# Band gap and volume per atom of crystals that contain oxygen

The table below lists the band gap and volume per atom of 7 crystals that contain oxygen, calculated with LDA in VASP. The values of the mean atomic mass derive from the formula of each crystal, not from the calculations.

```
crystal    structure  band gap (eV)  mean atomic mass (u)  volume per atom (Å³)
MgTi2O5         Cmcm            2.8                  25.0                  11.0
ZnGe2SnO7         C2            2.1                  40.1                  12.1
InAsO4          Cmcm            1.6                  42.3                  12.7
Sc2HfGeO7         Cm            4.5                  41.2                  13.0
KCdCO3F        P-6m2            2.0                  32.9                  13.3
W3MoO12         I4mm            0.3                  52.5                  13.7
CdCu2SnO4      P-3m1            0.0                  52.8                  14.0
```

The band gap ranges from 0.0 eV for CdCu2SnO4 to 4.5 eV for Sc2HfGeO7. As a rule, though not without exceptions, crystals whose mean atomic mass is higher have a smaller band gap. Not all crystals follow this pattern. The mean atomic mass is higher for Sc2HfGeO7 (41.2 u) than for KCdCO3F (32.9 u), whereas the band gap of Sc2HfGeO7 (4.5 eV) is larger than that of KCdCO3F (2.0 eV).